For 7 crystals that contain gallium, the band gap and density were calculated with TPSS using VASP, and the results are given below. The column for the mean atomic mass is derived from the chemical formula of each crystal.

```
crystal            mean atomic mass (u)  band gap (eV)  density (g/cm³)
MnGaPt2 (Heusler)                   129            0.0             14.5
GaN (wurtzite)                       42            1.7              6.0
AlGaCu2O4 (P-3m1)                    36            1.3              5.6
Ti3Ga (P6_3/mmc)                     53            0.0              5.6
GaP (rock salt)                      50            0.0              4.9
Al7GaN8 (Pmm2)                       23            3.2              3.6
Ga2S3 (Cc)                           47            2.0              3.5
```

Crystals with a higher mean atomic mass tend to have a smaller band gap. One deviation is found for Ga2S3 and AlGaCu2O4. The mean atomic mass is 47 u for Ga2S3 and 36 u for AlGaCu2O4, while the band gap is 2.0 eV and 1.3 eV, so the band gap of Ga2S3 is larger despite its higher mean atomic mass.